Distance to the site's neighbours and change in volume per atom computed for a set of iron-doped crystals

The table lists distance to the site's neighbours and change in volume per atom for 12 iron-doped crystals, calculated with PBEsol in the unnamed plane-wave code.

| crystal | crystal structure | defect | mean distance to neighbours (Å) | change in volume (%) |
|---|---|---|---|---|
| ZnCdO2 | Pmn2_1 | Fe-doped, cell of 32 atoms | 1.904 | 0.43 |
| AuSn | NiAs type | Fe-doped, cell of 32 atoms | 2.697 | -1.87 |
| CoCuAg | P3m1 | Fe-doped, cell of 27 atoms | 2.640 | 0.31 |
| CoNiSi4 | P4/mmm | Fe-doped, cell of 24 atoms | 2.288 | -0.19 |
| PdPt3Si4 | Pm | Fe-doped, cell of 32 atoms | 2.563 | -1.53 |
| Sr2CrO4 | I4/mmm | Fe-doped, cell of 35 atoms | 1.917 | 0.55 |
| MgAl2O4 | Cmcm | Fe-doped, cell of 42 atoms | 2.161 | 0.26 |
| SrCuO2 | P4/mmm | Fe-doped, cell of 32 atoms | 1.854 | 0.18 |
| GaCo | CsCl type | Fe-doped, cell of 32 atoms | 2.451 | 0.01 |
| Y2Si2O7 | C2/m | Fe-doped, cell of 33 atoms | 1.763 | 1.55 |
| Ba3Ti2TaO9 | Cmmm | Fe-doped, cell of 30 atoms | 2.093 | 0.75 |
| Al2CuO4 | spinel | Fe-doped, cell of 28 atoms | 1.900 | 0.53 |

In most pairs of crystals, the one with the larger distance to the site's neighbours has the smaller change in volume per atom. A departure from this pattern is seen for Fe-doped Ba3Ti2TaO9 and Fe-doped SrCuO2. Their distances to the site's neighbours are 2.093 Å and 1.854 Å, so Fe-doped Ba3Ti2TaO9 has the larger distance to the site's neighbours, but the changes in volume per atom are 0.75 % and 0.18 %, so the change in volume per atom of Fe-doped Ba3Ti2TaO9 is larger. Averaged over the 7 crystals that contain oxygen, the distance to the site's neighbours is 1.942 Å, while the remaining crystals average 2.528 Å.